# Results for crystals of the Cu3Au type: lattice parameter a and density

Using the unnamed code with HISS, we computed the lattice parameter a and density of 9 crystals of the Cu3Au type. The table gives the values. The mean atomic mass needed no calculation beyond the formula.

| crystal | mean atomic mass (u) | a (Å) | density (g/cm³) |
|---|---|---|---|
| AgPt3 | 173.3 | 3.9504 | 18.67 |
| Ti3In | 64.6 | 4.1466 | 6.02 |
| CoNi3 | 58.8 | 3.5391 | 8.80 |
| NbRh3 | 100.4 | 3.8337 | 11.84 |
| TiIr3 | 156.1 | 3.8219 | 18.58 |
| FeNi3 | 58.0 | 3.5542 | 8.58 |
| Ti3Al | 42.6 | 4.0335 | 4.32 |
| CdPt3 | 174.4 | 3.9867 | 18.28 |
| Ti3Ga | 53.3 | 4.0041 | 5.52 |

Crystals with a higher mean atomic mass mostly had a higher density as well, though not in every case. Comparing Ti3In with CoNi3 gave an exception. Ti3In had a higher mean atomic mass, 64.6 u against 58.8 u, and still a density that was lower, 6.02 g/cm³ against 8.80 g/cm³. Ti3In came out less dense than CoNi3 despite its heavier atoms. The reason was its larger volume per atom, 17.82 Å³ compared with 11.08 Å³. In the series Ti3Al 4.32 g/cm³, Ti3Ga 5.52 g/cm³, Ti3In 6.02 g/cm³, where one element moved down its group, the density increased at every step.